Calculations with PET-OMat-S in UPET supply the volume per atom and minimum optical phonon frequency of 6 crystals of space group P2_1/m that contain vanadium, and these values make up the table below.

| crystal | volume per atom (Å³) | min. optical phonon at Γ (cm⁻¹) |
|---|---|---|
| VPt2Si | 15.24 | 66 |
| VMoGe4 | 15.80 | 96 |
| NbV | 16.03 | 100 |
| TiVCo2Si2 | 12.53 | 135 |
| TiVSi4 | 13.72 | 169 |
| ScVB2 | 10.96 | 185 |

On the whole, crystals with a larger volume per atom have a lower minimum optical phonon frequency. Consider, as a counterexample, NbV and VPt2Si. The volume per atom is 16.03 Å³ for NbV and 15.24 Å³ for VPt2Si, whereas the minimum optical phonon frequency is 100 cm⁻¹ and 66 cm⁻¹, so the minimum optical phonon frequency of NbV is higher despite its larger volume per atom. The volume per atom ranges from 10.96 Å³ for ScVB2 to 16.03 Å³ for NbV.